Calculated formation energy, density of states near the Fermi level and volume per atom are given here for 13 crystals of space group P4/mmm. The method is PBE, and the program is VASP 6.6.1. No calculation enters the mean atomic mass. It is fixed by the composition.

```
crystal	formation energy (eV/atom)	DOS within 0.2 eV of the Fermi level (states/eV per atom)	volume per atom (Å³)	mean atomic mass (u)
Cu4As2S	0.22	0.53	17.18	62.30
Mn2ZnCu	0.14	0.94	13.53	59.70
WMo3	-0.01	0.52	15.89	117.92
Mn2FeSnC	-0.03	0.91	11.71	59.29
NbGaCo2	-0.21	0.76	13.09	70.12
Ti2MnFe	-0.36	0.63	13.06	51.63
Ti3Al5	-0.40	0.67	16.03	34.81
Li5InP	-0.42	0.45	17.74	25.78
Al3Ni5Ge2	-0.43	0.43	12.48	51.97
IrRuSi2	-0.44	0.68	13.12	87.36
Ca2TaBiO6	-2.16	0.10	15.24	56.61
Ba2NbRuO6	-2.38	0.26	13.72	56.46
Sr2NbPO6	-2.41	0.09	12.90	39.51
```

Crystals with a higher density of states near the Fermi level mostly have a higher formation energy as well. The rule has exceptions. Compare NbGaCo2 with Cu4As2S. The density of states near the Fermi level of NbGaCo2 is higher: 0.76 states/eV per atom against 0.53 states/eV per atom. The formation energy of NbGaCo2 is lower: -0.21 eV/atom against 0.22 eV/atom. Another departure from the tendency involves IrRuSi2 and WMo3. Of the two, IrRuSi2 has the higher density of states near the Fermi level (0.68 states/eV per atom versus 0.52 states/eV per atom). Its formation energy is lower, however, with -0.44 eV/atom versus -0.01 eV/atom for WMo3. The mean density of states near the Fermi level is 0.15 states/eV per atom for crystals that contain oxygen. There are 3 of them. The remaining crystals average 0.65 states/eV per atom. The density of states near the Fermi level ranges from 0.09 states/eV per atom for Sr2NbPO6 to 0.94 states/eV per atom for Mn2ZnCu.